Using SevenNet at the SevenNet-0+D3(BJ) level, we calculated the mean nearest-neighbour distance and density of 6 crystals of space group P3m1. The results are tabulated below. The calculations do not produce the mean atomic mass, which is determined by the formula of each crystal.

```json
[
  {"crystal": "AlGa5P6", "mean nearest-neighbour distance (Å)": 2.3548, "density (g/cm³)": 3.854, "mean atomic mass (u)": 47},
  {"crystal": "CaGaGeH", "mean nearest-neighbour distance (Å)": 2.0855, "density (g/cm³)": 4.476, "mean atomic mass (u)": 46},
  {"crystal": "Ga8Se5S3", "mean nearest-neighbour distance (Å)": 2.4200, "density (g/cm³)": 4.608, "mean atomic mass (u)": 66},
  {"crystal": "MgZnCd2Se4", "mean nearest-neighbour distance (Å)": 2.5468, "density (g/cm³)": 4.944, "mean atomic mass (u)": 79},
  {"crystal": "LaNdO3", "mean nearest-neighbour distance (Å)": 2.4029, "density (g/cm³)": 6.966, "mean atomic mass (u)": 66},
  {"crystal": "LuZnAgP2", "mean nearest-neighbour distance (Å)": 2.5358, "density (g/cm³)": 7.432, "mean atomic mass (u)": 82}
]
```

Sorting the table by mean atomic mass shows the mean nearest-neighbour distance generally increasing as well, with some exceptions. The tendency does not hold for LuZnAgP2 and MgZnCd2Se4. The mean atomic mass is 82 u for LuZnAgP2 and 79 u for MgZnCd2Se4, while the mean nearest-neighbour distance is 2.5358 Å and 2.5468 Å respectively, so the mean nearest-neighbour distance of LuZnAgP2 is smaller. The largest mean nearest-neighbour distance in the table belongs to MgZnCd2Se4, at 2.5468 Å, and the smallest to CaGaGeH, at 2.0855 Å.